For 8 crystals of space group I-42m, the volume per atom, effective hole mass and band gap were calculated with PBEsol using VASP and are given below.

```
crystal	volume per atom (Å³)	hole mass (mₑ)	band gap (eV)
SrLi2SnS4	21.65	0.78	2.416
BaAg2GeS4	22.73	0.50	0.504
HfSn3O8	11.31	2.16	1.767
CaZr2PbO6	13.43	1.23	3.279
K2CaSiO4	16.14	2.53	3.365
Mg2GaCuTe4	29.99	0.26	0.901
NaLaZr2O6	13.39	1.20	3.721
Cs2GaInSe4	31.29	0.55	1.861
```

Of the crystals listed, Cs2GaInSe4 has the largest volume per atom (31.29 Å³) and HfSn3O8 the smallest (11.31 Å³). The effective hole mass and the volume per atom tend to run in opposite directions: a larger effective hole mass usually comes with a smaller volume per atom. K2CaSiO4 does not follow this tendency: its effective hole mass is larger than that of NaLaZr2O6 (2.53 mₑ compared with 1.20 mₑ), yet its volume per atom is larger (16.14 Å³ compared with 13.39 Å³). A mean volume per atom of 13.57 Å³ is found for the 4 crystals that contain oxygen, against 26.41 Å³ for the remaining ones.